**The work function and surface energy of films with (010) faces**

For 14 films with (010) faces, we collect here the work function and surface energy as calculated with r2SCAN using GPAW.

| crystal | crystal structure | film | work function (eV) | surface energy (J/m²) |
|---|---|---|---|---|
| MgZnO2(010) | Cmmm | 11.7 Å | 5.130 | 3.495 |
| TaNbC2(010) | C2/m | 7.9 Å | 3.802 | 3.362 |
| NiRuSi2(010) | Pmn2_1 | 16.4 Å | 4.595 | 2.899 |
| MgZn2CdO4(010) | Amm2 | 12.0 Å | 5.444 | 2.603 |
| TiTaAl3Co(010) | Amm2 | 5.5 Å | 4.308 | 2.243 |
| WMoSi2Ge2(010) | Amm2 | 9.2 Å | 4.324 | 2.038 |
| TiAl2CoNi2(010) | Amm2 | 8.1 Å | 4.610 | 1.960 |
| Ti2SiGe(010) | C2/m | 7.3 Å | 4.012 | 1.679 |
| PtSi(010) | Pnma | 5.4 Å | 4.882 | 1.552 |
| TiGe2(010) | Fddd | 6.4 Å | 4.662 | 1.274 |
| TiSi(010) | Cmmm | 12.3 Å | 3.542 | 1.184 |
| RuWO4(010) | Cmmm | 10.3 Å | 5.089 | 1.073 |
| Cu2PdSn(010) | P2_1/m | 6.6 Å | 4.669 | 1.051 |
| Ag2PdO2(010) | Immm | 9.1 Å | 4.950 | 0.935 |

The surface energy does not follow the work function in any clear way across this set. Of all entries, MgZn2CdO4(010) shows the largest work function, 5.444 eV, and TiSi(010) the smallest, 3.542 eV. Although NiRuSi2(010) and Cu2PdSn(010) are almost identical in work function (4.595 eV versus 4.669 eV), they differ noticeably in surface energy (2.899 J/m² versus 1.051 J/m²). The 4 crystals that contain oxygen have a mean work function of 5.153 eV, compared with 4.341 eV for the rest.